## Computed change in volume per atom and distance to the site's neighbours of point defects in crystals that contain oxygen

We look at 19 point defects in crystals that contain oxygen in this table. The change in volume per atom and distance to the site's neighbours were calculated with HSE06, using the unnamed plane-wave code.

```
crystal    crystal structure                      defect  change in volume (%)  mean distance to neighbours (Å)
LiLa2FeO6                R-3                     16.7% S                21.799                            2.481
ZnGaNO                Pca2_1  Se-doped, cell of 32 atoms                 5.794                            2.376
TiZnO3                   R3c  As-doped, cell of 40 atoms                 5.726                            2.417
TaBiO4                   P-1   P-doped, cell of 24 atoms                 5.554                            2.531
CaTiO3                  Pnma   S-doped, cell of 40 atoms                 4.649                            2.285
LaGaO3                  R-3c                     4.17% P                 3.952                            2.231
RuO2                  rutile                    12.5% Cd                 3.655                            2.195
LiNbO3                   R3c  Cd-doped, cell of 40 atoms                 3.040                            2.227
SrO2                    Cmcm                    12.5% Ba                 2.687                            2.642
KNbO3                   Amm2  Cl-doped, cell of 40 atoms                 2.567                            2.526
NbGaO4                  C2/m  Sn-doped, cell of 36 atoms                 2.143                            2.046
PbTiO3                  P4mm  Li-doped, cell of 30 atoms                 1.918                            2.236
BaTiO3                  Amm2                    12.5% Zr                 1.533                            2.094
ZrO2                P4_2/nmc  Ru-doped, cell of 48 atoms                 1.383                            1.949
LiTaO3                   R3c  Zn-doped, cell of 40 atoms                 0.988                            2.072
LaNiO3                  R-3c   H-doped, cell of 40 atoms                 0.376                            1.868
Nb4O5               P4_2/nmc  Ti-doped, cell of 36 atoms                 0.112                            2.010
MgWO4                   P2/c                    12.5% Cu                 0.060                            2.099
WO3                   P6/mmm  Te-doped, cell of 24 atoms                -0.748                            1.897
```

In most cases a larger change in volume per atom goes with a larger distance to the site's neighbours. Take Se-doped ZnGaNO and SrO2 with 12.5% Ba. The change in volume per atom of Se-doped ZnGaNO is larger, 5.794 % against 2.687 %. But its distance to the site's neighbours is smaller, 2.376 Å against 2.642 Å.